### Crystals that contain tellurium: effective hole mass and effective electron mass

We used GPAW 26.7.0 with PBEsol+D3(BJ) to calculate the effective hole mass and effective electron mass of 7 crystals that contain tellurium. The table shows what came out. All crystal structures come from an earlier relaxation with r2SCAN. Unlike the other columns, the mean atomic mass is taken from the formula and not from the calculations.

| crystal | mean atomic mass (u) | hole mass (mₑ) | electron mass (mₑ) |
|---|---|---|---|
| Zn2CdTe3 (Cmc2_1) | 104 | 0.19 | 0.1 |
| AlInAg2Te4 (I-4) | 108 | 0.18 | 0.1 |
| Ag6SbPTe6 (R3m) | 112 | 0.29 | 0.5 |
| Mg5Cd6HgTe6S6 (P31m) | 81 | 0.27 | 0.1 |
| Zn5HgTe6 (Pm) | 108 | 0.14 | 0.1 |
| LiInTe2 (P3m1) | 94 | 0.38 | 0.4 |
| AlInCu2Te4 (I-4) | 97 | 0.14 | 0.1 |

When we compare the effective electron mass with the effective hole mass, we see that a larger effective electron mass usually comes with a larger effective hole mass. This does not hold for Ag6SbPTe6 and LiInTe2, though: the effective electron mass of Ag6SbPTe6 is larger (0.5 mₑ compared with 0.4 mₑ), yet its effective hole mass is smaller than that of LiInTe2 (0.29 mₑ compared with 0.38 mₑ).